On the mean nearest-neighbour distance, formation energy and density of crystals of three elements

Calculations with PBEsol in the unnamed code gave the mean nearest-neighbour distance, formation energy and density of 8 crystals of three elements, which are collected in the table below.

```
crystal   structure  mean nearest-neighbour distance (Å)  formation energy (eV/atom)  density (g/cm³)
TiAu7Pt        Imm2                               2.7608                       -0.14            17.99
Mo6Si2Ge      P-62m                               2.5513                       -0.20             8.91
Pd2TeSe3       P2_1                               2.5622                       -0.30             7.83
ScIn3N4       P-43m                               2.1164                       -0.41             6.11
Zn3GaN4       P-43m                               1.9372                        0.26             5.81
Ca3PbSe4       Pmmm                               2.9453                       -1.65             5.08
LiMn2O3        C2/c                               1.9894                       -1.64             4.93
ZrNbF6        Fm-3m                               2.0643                       -2.95             3.50
```

- Crystals with a higher density tended to have a higher formation energy as well.
- Compared with Zn3GaN4, Mo6Si2Ge had a higher density, 8.91 g/cm³ against 5.81 g/cm³, and yet a lower formation energy, -0.20 eV/atom against 0.26 eV/atom, contrary to the tendency.
- Of the crystals in the table, Zn3GaN4 had the highest formation energy, at 0.26 eV/atom, and ZrNbF6 the lowest, at -2.95 eV/atom.